Crystals that contain gold and their elastic constant C13, elastic constant C33, volume per atom and elastic constant C11

For 7 crystals that contain gold, the table gives the elastic constant C13, elastic constant C33, volume per atom and elastic constant C11. The calculations used PET-MAD-S 1.6 as implemented in UPET.

| crystal | C13 (GPa) | C33 (GPa) | volume per atom (Å³) | C11 (GPa) |
|---|---|---|---|---|
| AuPt (R-3m) | 146.0 | 221.3 | 16.32 | 268 |
| VAu3 (P4/mmm) | 113.7 | 151.7 | 16.60 | 207 |
| Au4PbP10 (R3m) | 49.3 | 161.4 | 20.57 | 129 |
| Al2CuAu (P3m1) | 90.7 | 204.9 | 15.22 | 127 |
| Ba2AuPtAs2 (P-6m2) | 33.0 | 77.3 | 26.70 | 115 |
| Ag2AuSb (P-3m1) | 73.7 | 118.5 | 20.00 | 95 |
| AgAuSn2 (P-3m1) | 40.5 | 127.2 | 23.20 | 89 |

Crystals with a larger volume per atom mostly have a lower elastic constant C13. AuPt and Al2CuAu go against this tendency. The volume per atom of AuPt is larger (16.32 Å³ against 15.22 Å³), yet its elastic constant C13 is higher (146.0 GPa against 90.7 GPa). Ba2AuPtAs2 has the largest volume per atom, at 26.70 Å³, and Al2CuAu the smallest, at 15.22 Å³.